Computed densities of states near the Fermi level of crystals that contain sulfur

Calculations with PBE in VASP 6.6.1 give the densities of states near the Fermi level of 19 crystals that contain sulfur. The table collects the results. One column differs in kind. The mean atomic mass follows from the formula and is not a calculated result.

\begin{tabular}{lrr}
\hline
crystal & DOS within 0.2 eV of the Fermi level (states/eV per atom) & mean atomic mass (u) \\
\hline
Y2NbTe2S (P-3m1) & 0.77 & 93.0 \\
NiS (rock salt) & 0.71 & 45.4 \\
NbPS (Immm) & 0.59 & 52.0 \\
Pd4S (P-42\_1c) & 0.55 & 91.5 \\
ScS (rock salt) & 0.55 & 38.5 \\
Ni3Sn2S2 (R-3m) & 0.52 & 68.2 \\
HgS (rock salt) & 0.47 & 116.3 \\
TaSbS5 (I4mm) & 0.45 & 66.1 \\
TiCrS4 (Cmmm) & 0.42 & 38.0 \\
CuAgS2 (P2\_1/c) & 0.39 & 58.9 \\
ZrTiCS (R3m) & 0.39 & 45.8 \\
Zn4Sb2S (P4/mmm) & 0.36 & 76.7 \\
Zn5Te4S (I4/mmm) & 0.29 & 86.9 \\
Cd4Te2SeS (P2/m) & 0.27 & 102.0 \\
Al3CuTe2S3 (P-62m) & 0.22 & 55.1 \\
Na2Ga2SeS3 (Pm) & 0.12 & 45.1 \\
ZrHfS3O (Amm2) & 0.04 & 63.6 \\
GaCuS2 (Pmn2\_1) & 0.03 & 49.3 \\
MgSn3S4 (R-3m) & 0.02 & 63.6 \\
\hline
\end{tabular}

The density of states near the Fermi level reaches its maximum for Y2NbTe2S and its minimum for MgSn3S4. The two values are 0.77 states/eV per atom and 0.02 states/eV per atom. Here the mean atomic mass does not follow the density of states near the Fermi level in any clear way. Consider the 3 crystals that contain copper. Their mean density of states near the Fermi level is 0.21 states/eV per atom. The remaining crystals average 0.41 states/eV per atom.